For 6 crystals of space group P3m1, the lattice parameter a, maximum zone-centre phonon frequency without LO shift and minimum optical phonon frequency were calculated with PBE+D3(BJ) using GPAW 26.7.0, and the results are collected in the following table.

| crystal | a (Å) | max. phonon at Γ, no LO shift (cm⁻¹) | min. optical phonon at Γ (cm⁻¹) |
|---|---|---|---|
| GePbP2 | 3.81 | 408.2 | 44.27 |
| GaIn3Te4 | 4.24 | 239.5 | 20.43 |
| AlGaSbAs | 4.16 | 328.6 | 47.35 |
| SiPbP2 | 3.72 | 525.8 | 57.14 |
| CuAsPCl | 3.56 | 360.6 | 46.94 |
| Zn2NCl | 3.44 | 585.3 | 69.88 |

A tendency can be seen for the maximum zone-centre phonon frequency without LO shift to be lower in crystals whose lattice parameter a is larger. GePbP2 and CuAsPCl run against this tendency: the lattice parameter a of GePbP2 is larger (3.81 Å against 3.56 Å), yet its maximum zone-centre phonon frequency without LO shift is higher (408.2 cm⁻¹ against 360.6 cm⁻¹). GaIn3Te4 has the largest lattice parameter a in the table, 4.24 Å, and Zn2NCl the smallest lattice parameter a, 3.44 Å.